Bulk modulus and Poisson's ratio for a set of crystals of space group P4/mmm that contain carbon

This table covers 11 crystals of space group P4/mmm that contain carbon. The columns give bulk modulus and Poisson's ratio, calculated with MACE-MPA-0 using MACE.

```
crystal    bulk modulus (GPa)  Poisson's ratio
TaWC2                     396            0.322
TaMoC2                    383            0.292
TaNbC2                    362            0.268
TaCrC2                    290            0.277
ZrTiC2                    236            0.206
ZrCrCN                    222            0.225
Zr2BC                     207            0.243
Sc2CN                     164            0.242
In3Ni9C                   156            0.310
ZrVSiC                    124            0.278
Mn6Zn2SeC                  96            0.335
```

For the bulk modulus, Mn6Zn2SeC marks the low end of the table and TaWC2 the high end. Between the bulk modulus and the Poisson's ratio, this table shows no clear connection. The 4 crystals that contain tantalum have a mean bulk modulus of 358 GPa. The others average 172 GPa. The bulk modulus increases steadily along TaCrC2 290 GPa, TaMoC2 383 GPa, TaWC2 396 GPa. Only one element changes, going down its group.